Listed below are the longitudinal speed of sound and lattice parameter a of 10 crystals of space group Cmmm. The numbers come from calculations with rigid-ion Morse as the method and LAMMPS 22 Jul 2025 as the code.

```
crystal	longitudinal speed of sound (km/s)	a (Å)
ZrTi3O8	9.46	6.49
ZrGe3O8	8.98	6.30
Mg3ZnO4	8.35	5.97
SiGeSn2O8	8.28	6.29
TiSnO4	8.25	6.53
BaCa2Ti3O9	7.94	5.53
BaSr2Zr3O9	7.53	5.90
Ba2SrZr3O9	7.34	5.92
Ba3ZrSn2O9	6.51	5.86
Ba2SrSn3O9	6.33	5.81
```

The highest longitudinal speed of sound in this set belongs to ZrTi3O8 (9.46 km/s) and the lowest to Ba2SrSn3O9 (6.33 km/s). As a rule, where the longitudinal speed of sound is higher, the lattice parameter a is larger too. The longitudinal speed of sound of ZrGe3O8 is higher than that of TiSnO4, 8.98 km/s compared with 8.25 km/s, and still its lattice parameter a is smaller: 6.30 Å for ZrGe3O8, 6.53 Å for TiSnO4. Likewise, the longitudinal speed of sound of BaCa2Ti3O9 is higher than that of Ba2SrZr3O9, with 7.94 km/s against 7.34 km/s, while the lattice parameter a of BaCa2Ti3O9 is smaller, at 5.53 Å against 5.92 Å. A mean longitudinal speed of sound of 7.13 km/s is found for the 5 crystals that contain barium, compared with 8.66 km/s for all others.